### Crystals of space group Pmmm compared by effective hole mass and band gap

VASP calculations at the SCAN level gave the effective hole mass and band gap of 6 crystals of space group Pmmm shown in the table. The calculations used crystal structures relaxed with PBEsol.

\begin{tabular}{lrr}
\hline
crystal & hole mass (mₑ) & band gap (eV) \\
\hline
Si3GeO8 & 1.3 & 4.7 \\
Si2GeSnO8 & 1.4 & 3.0 \\
BaSrZrTiO6 & 1.3 & 2.7 \\
YSc2GaN4 & 0.4 & 0.9 \\
Na3Li3P2 & 0.9 & 0.9 \\
YSc2AlN4 & 0.4 & 0.6 \\
\hline
\end{tabular}

The band gap is largest for Si3GeO8 (4.7 eV) and smallest for YSc2AlN4 (0.6 eV). The band gap and the effective hole mass tend to increase together: crystals with a larger band gap mostly have a larger effective hole mass.

The trend is broken by Si3GeO8 and Si2GeSnO8. With 4.7 eV, Si3GeO8 has a larger band gap than Si2GeSnO8 with 3.0 eV, but the effective hole mass of Si3GeO8 (1.3 mₑ) is smaller than that of Si2GeSnO8 (1.4 mₑ). For the 3 crystals that contain oxygen, the mean band gap is 3.5 eV. The rest have a mean of 0.8 eV.